Table of crystals of space group I4/mmm with their computed density and minimum optical phonon frequency

Let's start with the table. It holds the density and minimum optical phonon frequency of 10 crystals of space group I4/mmm, all computed with BEEF-vdW in VASP.

```
crystal     density (g/cm³)  min. optical phonon at Γ (cm⁻¹)
CuPt2                 17.03                            88.72
TaAl3                  6.83                           158.31
Al4Co2AgRu             6.80                           118.75
Ti3Co4                 6.79                           102.11
Sb2SeO2                6.65                           -96.98
Sr2PbO4                6.20                           -55.81
As2SeO2                5.77                          -213.47
Sr2SiO4                5.08                           141.95
P2SeO2                 4.37                          -423.40
Ca2SiO4                3.72                           185.18
```

Knowing the density of a crystal here doesn't let you guess its minimum optical phonon frequency. There is no clear pattern between them.

One thing to watch for in this table: a negative frequency is how the code reports an imaginary one. If you see it, the structure isn't stable in this form.